# Calculated elastic constant C13, formation energy and elastic constant C33 for crystals that contain aluminium

All values in the following table come from PET-MAD-S 1.6 calculations in UPET and give the elastic constant C13, formation energy and elastic constant C33 of 12 crystals that contain aluminium.

| crystal | C13 (GPa) | formation energy (eV/atom) | C33 (GPa) |
|---|---|---|---|
| AlInB2Sb4 (P-4m2) | 47.7 | 0.2498 | 119.6 |
| AlGa2In3Sb6 (P3m1) | 23.0 | -0.2105 | 95.2 |
| AlGa4Sb5 (I-4m2) | 36.9 | -0.2408 | 74.2 |
| AlInTe2 (R-3m) | 27.1 | -0.3975 | 49.5 |
| AlAuSe2 (P3m1) | -3.5 | -0.4066 | 58.0 |
| AlIn2P3 (I-4m2) | 53.6 | -0.4793 | 100.2 |
| Al5SbAsP3 (R3m) | 36.1 | -0.5689 | 147.6 |
| Al4GaP5 (I-4) | 58.5 | -0.6929 | 122.8 |
| Ti4AlSbC2 (P-6m2) | 69.2 | -0.8185 | 284.7 |
| Zr6AlSiC4 (P-6m2) | 89.0 | -0.9200 | 237.8 |
| ScAlN2 (R-3m) | 73.3 | -1.7982 | 515.9 |
| BaAlS2F (P4/mmm) | 53.5 | -2.3509 | 132.7 |

Sorting the table by formation energy shows the elastic constant C33 mostly falling, so crystals with a higher formation energy usually have a lower elastic constant C33. AlInB2Sb4 and AlAuSe2 break the pattern: AlInB2Sb4 has the higher formation energy of the two (0.2498 eV/atom versus -0.4066 eV/atom), and still its elastic constant C33 (119.6 GPa) is higher than that of AlAuSe2 (58.0 GPa). Taken as a group, the 4 crystals that contain indium have a mean formation energy of -0.2094 eV/atom, the others one of -0.9746 eV/atom. Looking at the formation energy, the values span from -2.3509 eV/atom for BaAlS2F to 0.2498 eV/atom for AlInB2Sb4.